### Work function, density of states near the Fermi level, surface energy and mean nearest-neighbour distance of films with (010) faces

Here we have 7 films with (010) faces, and for each one the table lists the work function, density of states near the Fermi level, surface energy and mean nearest-neighbour distance, all calculated with PBEsol in VASP.

| crystal | crystal structure | film | work function (eV) | DOS within 0.2 eV of the Fermi level (states/eV per atom) | surface energy (J/m²) | mean nearest-neighbour distance (Å) |
|---|---|---|---|---|---|---|
| Ti2Ni2SiGe(010) | P2_1/m | 3.7 Å | 4.52 | 0.89 | 2.32 | 2.3455 |
| YNi(010) | Pnma | 8.2 Å | 3.47 | 0.76 | 1.45 | 2.5454 |
| NbW(010) | Cmmm | 11.3 Å | 4.69 | 0.81 | 2.95 | 2.7325 |
| VWSi4(010) | Cmmm | 11.7 Å | 4.38 | 0.60 | 2.60 | 2.5186 |
| CuAuSn2(010) | Imm2 | 5.2 Å | 4.44 | 0.62 | 1.13 | 2.6396 |
| Al2SbAs(010) | Cm | 13.2 Å | 4.23 | 0.43 | 0.65 | 2.6238 |
| InAg2Sn(010) | P2_1/m | 4.9 Å | 4.31 | 0.39 | 0.62 | 2.8634 |

Nothing in the table has a density of states near the Fermi level above that of Ti2Ni2SiGe(010), 0.89 states/eV per atom, or below that of InAg2Sn(010), 0.39 states/eV per atom. Most of the time, the crystal with the higher surface energy is also the one with the higher density of states near the Fermi level. One exception is VWSi4(010) against YNi(010): VWSi4(010) has the higher surface energy (2.60 J/m² against 1.45 J/m²), yet its density of states near the Fermi level is lower, 0.60 states/eV per atom against 0.76 states/eV per atom.